We calculated the densities of states near the Fermi level for 7 crystals of two elements, using PBE in GPAW, and collected the results in the table that follows. The geometries used here come from an earlier relaxation with PBEsol. The mean atomic mass column is different from the others, since it comes straight from the formula rather than from any calculation.

```
crystal  structure  DOS within 0.2 eV of the Fermi level (states/eV per atom)  mean atomic mass (u)
HfOs     CsCl type                                                      0.144                184.36
NbIr          Pmma                                                      0.986                142.56
MnAg3         Cmmm                                                      0.466                 94.64
YFe5        P6/mmm                                                      0.861                 61.36
NbC      rock salt                                                      0.362                 52.46
Ni2Si     P6_3/mmc                                                      0.548                 48.49
CrP           Pnma                                                      0.809                 41.48
```

NbIr comes out with the highest density of states near the Fermi level in the table, 0.986 states/eV per atom, while HfOs has the lowest, 0.144 states/eV per atom. As far as this table goes, the density of states near the Fermi level and the mean atomic mass have no clear connection.